### Maximum gap near the Fermi level and change in volume per atom for a set of point defects in crystals that contain chlorine

Given below are maximum gap near the Fermi level and change in volume per atom of 7 point defects in crystals that contain chlorine, as calculated with PBE+D3(BJ) using VASP 6.6.1.

```
crystal   crystal structure                                              defect  max. gap near the Fermi level (eV)  change in volume (%)
CuCl2                  C2/m                                            16.7% Au                                2.93                 3.265
AlClO                  Pmmn                           N-doped, cell of 24 atoms                                4.67                 0.788
BeCl2                  Ibam                                            12.5% Se                                4.30                 0.764
NiCl2                  R-3m  7.14% Se, −4.5% biaxial strain in the (0001) plane                                0.42                -0.496
MnCl2              P4_2/nmc                          Cu-doped, cell of 24 atoms                                1.83                -1.640
SrSnNCl                 R3m                                              25% Tl                                0.25                -1.768
CuBiSCl2               Cmcm                                              25% Zr                                0.51                -2.285
```

A larger maximum gap near the Fermi level mostly goes with a larger change in volume per atom here. Against this trend, the change in volume per atom of N-doped AlClO (0.788 %) is smaller than that of CuCl2 with 16.7% Au (3.265 %), even though the maximum gap near the Fermi level of N-doped AlClO (4.67 eV) is larger than that of CuCl2 with 16.7% Au (2.93 eV). The maximum gap near the Fermi level ranges from 0.25 eV for SrSnNCl with 25% Tl to 4.67 eV for N-doped AlClO.